## Calculated band gap, density and lattice parameter a for crystals of space group P3_221

The following table gives calculated band gap, density and lattice parameter a for 9 crystals of space group P3_221. The calculations used PBE and were carried out with VASP 6.6.1.

| crystal | band gap (eV) | density (g/cm³) | a (Å) |
|---|---|---|---|
| AlPO4 | 5.610 | 2.450 | 5.0626 |
| AlAsO4 | 3.871 | 3.149 | 5.1408 |
| GaNO4 | 3.525 | 3.861 | 4.5062 |
| TiO2 | 3.328 | 2.193 | 5.7561 |
| InNO4 | 1.503 | 5.112 | 4.4346 |
| AlBiO4 | 1.220 | 4.971 | 5.3043 |
| Te | 0.183 | 6.045 | 4.5160 |
| CdSe | 0.000 | 6.019 | 4.2873 |
| CdTe | 0.000 | 6.176 | 4.6185 |

Crystals with a higher density tend to have a smaller band gap, although the relation is not strict. AlAsO4 and TiO2 run against the tendency: with a density of 3.149 g/cm³ against 2.193 g/cm³, AlAsO4 has the higher density, whereas its band gap, 3.871 eV against 3.328 eV, is larger.